Calculated transverse speed of sound, mean nearest-neighbour distance and elastic constant C44 of crystals that contain silicon

Below are 15 crystals that contain silicon with their transverse speed of sound, mean nearest-neighbour distance and elastic constant C44, all computed with PET-MAD-S 1.6 using UPET.

```
crystal      structure  transverse speed of sound (km/s)  mean nearest-neighbour distance (Å)  C44 (GPa)
VSiGe             I4mm                               4.5                                2.587     190.76
Zr2SiN4          I-42d                               4.1                                1.841     114.38
TiSiN2            R-3m                               6.5                                1.981     214.45
CuSiP2           I-42d                               2.7                                2.253      32.06
ZrSiO           P4/nmm                               4.5                                2.242     106.21
OsSi         CsCl type                               3.1                                2.538     142.55
Si7Ge            I-42m                               4.4                                2.362      66.84
Si4GeC5            R3m                               6.7                                1.891     150.10
BaAlSi           P-6m2                               3.3                                2.852      36.56
ZrSi3GeSnN8        R3m                               5.0                                1.910     130.94
SiGeSn2            R3m                               2.2                                2.596      22.42
Si4PbC5            I-4                               5.2                                1.926     191.33
SiO2          P4_2/mnm                               7.2                                1.759     256.06
Si2SnC            P31m                               3.9                                2.007      60.41
SrSi2           P4_332                               2.7                                2.680      40.91
```

The transverse speed of sound is highest for SiO2 (7.2 km/s) and lowest for SiGeSn2 (2.2 km/s). A higher transverse speed of sound generally goes with a higher elastic constant C44 here, though not in every case. Not every pair fits. Although the transverse speed of sound of Si7Ge is higher than that of OsSi (4.4 km/s, 3.1 km/s), its elastic constant C44, 66.84 GPa, is lower than the 142.55 GPa of OsSi.